Calculated mean nearest-neighbour distance and minimum direct gap for crystals of space group R-3m

Below are mean nearest-neighbour distance and minimum direct gap of 13 crystals of space group R-3m. None of the values is measured. They were computed in CP2K with PBE+D3. Unlike the other columns, the mean atomic mass is taken from the formula.

| crystal | mean atomic mass (u) | mean nearest-neighbour distance (Å) | minimum direct gap (eV) |
|---|---|---|---|
| SiC | 20.0 | 1.76 | 1.878 |
| BP | 20.9 | 1.86 | 2.479 |
| MgGa2N2 | 38.4 | 2.08 | 1.494 |
| MgZnO2 | 30.4 | 2.13 | 2.636 |
| Ba2In2HgO6 | 72.8 | 2.16 | 0.326 |
| InP | 72.9 | 2.41 | 0.530 |
| CdBr2 | 90.7 | 2.81 | 2.894 |
| KLuS2 | 69.5 | 2.81 | 3.129 |
| Sr2IN | 79.0 | 2.86 | 1.910 |
| NaBiS2 | 74.0 | 2.87 | 1.519 |
| CsLuS2 | 93.0 | 2.90 | 2.791 |
| Bi2Se2S | 121.6 | 2.90 | 0.155 |
| CsLaS2 | 84.0 | 3.08 | 2.645 |

For mean nearest-neighbour distance, CsLaS2 leads with 3.08 Å. SiC comes last with 1.76 Å. The mean atomic mass and the mean nearest-neighbour distance tend to rise together. Crystals with a higher mean atomic mass mostly have a larger mean nearest-neighbour distance. CdBr2 and NaBiS2 form an exception. CdBr2 has a higher mean atomic mass (90.7 u against 74.0 u). Its mean nearest-neighbour distance is smaller all the same (2.81 Å against 2.87 Å). Ba2In2HgO6 and NaBiS2 match closely in mean atomic mass (72.8 u, 74.0 u). They part clearly in mean nearest-neighbour distance (2.16 Å, 2.87 Å).